**Table of band gap, mean nearest-neighbour distance and density for crystals of space group P2**

None of the values in this table are measured. The band gap, mean nearest-neighbour distance and density of these 14 crystals of space group P2 come from PBE calculations carried out in VASP. The mean atomic mass in the table is not a calculated result. It follows directly from the chemical formula.

| crystal | band gap (eV) | mean atomic mass (u) | mean nearest-neighbour distance (Å) | density (g/cm³) |
|---|---|---|---|---|
| HfTa2ZnO8 | 3.67 | 61.15 | 1.964 | 8.52 |
| LaLuTa2O8 | 4.03 | 66.98 | 2.000 | 8.40 |
| HgCdTe2 | 0.29 | 142.05 | 2.799 | 7.32 |
| MgCdW2O8 | 3.09 | 52.70 | 1.911 | 7.16 |
| NbVWSi6 | 0.00 | 55.13 | 2.518 | 6.66 |
| GeSn | 0.00 | 95.67 | 2.809 | 6.65 |
| ZrSiGePbO8 | 1.20 | 43.93 | 1.903 | 6.58 |
| AlAuMo2O8 | 0.50 | 45.32 | 1.884 | 6.55 |
| Y2TaNbO8 | 3.56 | 48.30 | 1.985 | 6.41 |
| HfNbSi2O8 | 0.00 | 37.96 | 1.837 | 5.69 |
| AlGa5SbAs5 | 0.18 | 72.66 | 2.505 | 4.89 |
| ZrHfGe2Se8 | 0.62 | 87.23 | 2.475 | 4.77 |
| SiGeO4 | 4.12 | 27.45 | 1.669 | 3.30 |
| SiGePbS6 | 0.24 | 55.59 | 2.220 | 2.83 |

You will see that mean atomic mass and mean nearest-neighbour distance tend to rise together: where the mean atomic mass is higher, the mean nearest-neighbour distance is mostly larger as well. The tendency does not hold everywhere. Take LaLuTa2O8 and NbVWSi6: LaLuTa2O8 has the higher mean atomic mass, 66.98 u against 55.13 u, but its mean nearest-neighbour distance of 2.000 Å is smaller than the 2.518 Å of NbVWSi6. The mean nearest-neighbour distance runs from 1.669 Å for SiGeO4 up to 2.809 Å for GeSn.

Band gaps calculated with PBE are usually smaller than measured ones. Calculations of this kind do not show whether all of these crystals can be made. Some of them exist only on paper.